# Calculated mean nearest-neighbour distance and band gap of crystals that contain bromine

For this exercise I calculated the mean nearest-neighbour distance and band gap of 16 crystals that contain bromine with rev-vdW-DF2, running CP2K, and collected the results in the table below. I did not calculate the mean atomic mass. It comes directly from the chemical formula.

```
crystal            structure  mean atomic mass (u)  mean nearest-neighbour distance (Å)  band gap (eV)
Cs3RbBr4               Im-3m                100.48                                3.688            4.1
SnPbI2Br2                 Pm                123.25                                3.136            1.8
CsGeBr3     cubic perovskite                 89.05                                3.011            0.7
CsCdBr3     cubic perovskite                 97.01                                3.009            0.6
PbBrCl                  Cmmm                107.52                                2.957            2.7
ScBr2               fluorite                 68.25                                2.924            0.0
SnBrCl                  Cmmm                 78.02                                2.907            1.8
ScInPBr                 P4mm                 67.66                                2.808            0.0
ZrBr                    R-3m                 85.56                                2.787            0.0
K2PdBr4               P4/mmm                 72.03                                2.742            0.9
Zr2Br3Cl3              P-62m                 66.06                                2.611            0.0
ZrHfBr3Cl3              P31m                 76.97                                2.581            0.0
Hf2Br3Cl3              P-62m                 87.88                                2.579            0.0
ZrPtP2Br2                 Pm                 84.68                                2.538            0.0
Si4Sb3Br3             P2_1/m                 71.73                                2.516            0.0
CuBr             zinc blende                 71.72                                2.464            0.2
```

No crystal in the table has a mean nearest-neighbour distance above that of Cs3RbBr4 (3.688 Å) or below that of CuBr (2.464 Å). On the whole, mean nearest-neighbour distance rises with band gap in this table, though not in every case. There are exceptions, such as CuBr and ScBr2: CuBr has the larger band gap (0.2 eV against 0.0 eV), yet its mean nearest-neighbour distance is smaller (2.464 Å against 2.924 Å). Whether all of these crystals can be made is not something these calculations show. Some of them exist only on paper.